### Results for crystals of three elements: effective hole mass, formation energy and volume per atom

Calculated with PBE in GPAW 26.7.0, the effective hole mass, formation energy and volume per atom of 9 crystals of three elements are collected in the table below. Unlike the other columns, the mean atomic mass comes directly from the formula.

| crystal | structure | hole mass (mₑ) | formation energy (eV/atom) | mean atomic mass (u) | volume per atom (Å³) |
|---|---|---|---|---|---|
| ZnCd4Te5 | Imm2 | 0.14 | −0.4589 | 115.30 | 34.460 |
| KInTe2 | I4/mcm | 0.64 | −0.7078 | 102.28 | 35.903 |
| Sc2GeTe4 | Cccm | 0.32 | −0.8028 | 96.13 | 29.310 |
| Sr4P2O | I4/mmm | 0.62 | −1.5483 | 61.20 | 26.801 |
| RbSnF3 | cubic perovskite | 0.24 | −2.4160 | 52.23 | 21.186 |
| Ca2Ta2O7 | Fd-3m | 1.70 | −3.0162 | 50.37 | 13.281 |
| GaBP2 | P-4m2 | 0.24 | −0.1774 | 35.62 | 16.144 |
| ScCrO3 | R32 | 3.25 | −2.6954 | 28.99 | 10.881 |
| SiC3O8 | P3m1 | 1.48 | −1.0773 | 16.01 | 15.600 |

Where the effective hole mass is larger, the formation energy tends to be lower. Against the tendency, KInTe2 has a larger effective hole mass than RbSnF3 (0.64 mₑ against 0.24 mₑ) and still a formation energy that is higher, −0.7078 eV/atom against −2.4160 eV/atom. Effective hole mass averages 1.76 mₑ among the 4 crystals that contain oxygen and 0.32 mₑ among the others. Effective hole mass ranges from 0.14 mₑ for ZnCd4Te5 to 3.25 mₑ for ScCrO3. As is usual for PBE, the volumes here are likely slightly larger than measured and the densities slightly lower.